Single layers: mean nearest-neighbour distance and band gap

The table holds mean nearest-neighbour distance and band gap for 11 single layers. The values come from PBE calculations run in VASP 6.6.1.

```
crystal        mean nearest-neighbour distance (Å)  band gap (eV)
CrMoO6                                        1.74           0.00
SbAs3N4                                       1.93           1.68
Ga5InS6                                       2.37           2.19
WMoP2Br2                                      2.50           0.29
TiPdMoSe6                                     2.53           0.00
NbWTe2S2                                      2.54           0.00
NbSnSe4                                       2.61           0.00
In2Bi2TeSe3S2                                 2.70           1.27
GaSb3Te4Se2                                   2.77           0.58
InBr                                          3.03           2.41
GeSn2Sb6Te12                                  3.04           0.64
```

Band gap does not follow mean nearest-neighbour distance in any clear way across these crystals. InBr (mean nearest-neighbour distance 3.03 Å) and GeSn2Sb6Te12 (mean nearest-neighbour distance 3.04 Å) are close in mean nearest-neighbour distance but differ clearly in band gap, 2.41 eV against 0.64 eV.